The following table contains calculated maximum atomic spin moments for 12 crystals of three elements. The calculations were done with LDA in Quantum ESPRESSO 7.5. Before these calculations, I relaxed all structures with r2SCAN. I derived the mean atomic mass from the chemical formula, not from the calculations.

| crystal | max. spin moment of an atom (μB) | mean atomic mass (u) |
|---|---|---|
| CrPO4 (Cmcm) | 2.35 | 24.5 |
| TiV3O8 (P2/m) | 0.87 | 27.4 |
| Fe2PO5 (I4_1/amd) | 3.49 | 27.8 |
| KCoF3 (P4/mmm) | 2.50 | 31.0 |
| MnFeO3 (R3c) | 0.00 | 31.8 |
| VSnO4 (Cmmm) | 0.78 | 38.9 |
| K2IrF6 (P-3m1) | 0.48 | 42.7 |
| HfVF6 (Fm-3m) | 2.17 | 42.9 |
| MnFeP (P-62m) | 2.66 | 47.3 |
| AlCoCu (half-Heusler) | 0.00 | 49.8 |
| VW3O8 (Cmmm) | 0.93 | 60.9 |
| Fe6CoPt (P4/mmm) | 2.73 | 73.6 |

The mean atomic masses show no clear dependence on the maximum atomic spin moments in this table. The 3 crystals that contain phosphorus have a mean maximum atomic spin moment of 2.83 μB, compared with 1.16 μB for the others.